Calculations with MACE-MPA-0 in MACE give the outward shift of the neighbours, maximum shift of a host atom and defect formation energy of the 8 niobium vacancies shown in the table.

```
crystal,crystal structure,defect,mean outward shift of neighbours (Å),max. shift of a host atom (Å),defect formation energy (eV)
Nb3Ga3N8,P-6,"Nb vacancy, cell of 27 atoms",0.451,1.322,6.76
Ta2Nb2C3,R3m,"Nb vacancy (6-fold site), cell of 27 atoms",0.051,0.075,4.42
Ta3Nb2C5,C2/m,"Nb vacancy, cell of 29 atoms",0.051,0.078,3.89
TaNb2C3,P2/m,"Nb vacancy (site 3 of 3), cell of 23 atoms",0.049,0.064,4.58
NbC,I4/mmm,"Nb vacancy, −0.8% biaxial strain in the (001) plane, cell of 31 atoms",0.021,0.051,4.36
TaNbN,P31m,"Nb vacancy, cell of 26 atoms",-0.002,0.116,2.51
NbAl3,I4/mmm,"Nb vacancy, cell of 35 atoms",-0.032,0.148,2.71
Nb4P3C,P3m1,"Nb vacancy (site 7 of 8), cell of 47 atoms",-0.153,0.207,2.14
```

In most cases the outward shift of the neighbours is larger where the defect formation energy is higher. The Nb vacancy in TaNb2C3 departs from this: its defect formation energy is higher than that of the Nb vacancy in Ta3Nb2C5 (4.58 eV against 3.89 eV), yet its outward shift of the neighbours is smaller (0.049 Å against 0.051 Å). The Nb vacancy in Nb4P3C has the lowest defect formation energy (2.14 eV), and the Nb vacancy in Nb3Ga3N8 the highest (6.76 eV).

All defects are neutral. Their energies are given for atoms exchanged with the pure elements.